### Lattice parameter a, elastic constant C33 and bulk modulus across a set of crystals of space group P6_3mc that contain carbon

The table lists the lattice parameter a, elastic constant C33 and bulk modulus of 9 crystals of space group P6_3mc that contain carbon, all calculated with PET-MAD-S 1.6 in UPET.

```
crystal,a (Å),C33 (GPa),bulk modulus (GPa)
LiCSN,4.1543,73,17.05
ScAuC,3.8028,156,106.73
TiGeC2,3.3118,246,161.16
VSbC2,3.3698,252,151.90
SiPbC2,3.3911,281,134.30
Ti2TaSiC2,3.1143,283,185.24
Ti2WSiC2,3.0663,310,194.22
Ti2VSiC2,3.0200,318,183.46
SiSnC2,3.3299,422,174.53
```

The largest lattice parameter a in the table belongs to LiCSN (4.1543 Å), the smallest to Ti2VSiC2 (3.0200 Å). Where the lattice parameter a is larger, the bulk modulus is usually lower. With a lattice parameter a of 3.1143 Å, Ti2TaSiC2 exceeds Ti2VSiC2 (3.0200 Å) in this respect, yet the bulk modulus of Ti2TaSiC2, 185.24 GPa, is higher than that of Ti2VSiC2, 183.46 GPa. The 4 crystals that contain titanium have a mean lattice parameter a of 3.1281 Å, the others one of 3.6096 Å.